This memo covers 7 crystals of two elements. Their density of states near the Fermi level and elastic constant C13 come from rev-vdW-DF2 calculations run in VASP 6.6.1 and are given in the table that follows.

| crystal | DOS within 0.2 eV of the Fermi level (states/eV per atom) | C13 (GPa) |
|---|---|---|
| VS2 (CdI2 type) | 0.73 | 18 |
| TiTe2 (P6_3/mmc) | 0.51 | 16 |
| TaS2 (CdI2 type) | 0.49 | 13 |
| PtTe2 (CdI2 type) | 0.43 | 38 |
| ZrTe2 (CdI2 type) | 0.34 | 13 |
| HfTe2 (CdI2 type) | 0.28 | 12 |
| CdSe (NiAs type) | 0.07 | 48 |

No clear trend links density of states near the Fermi level to elastic constant C13 in this set of crystals.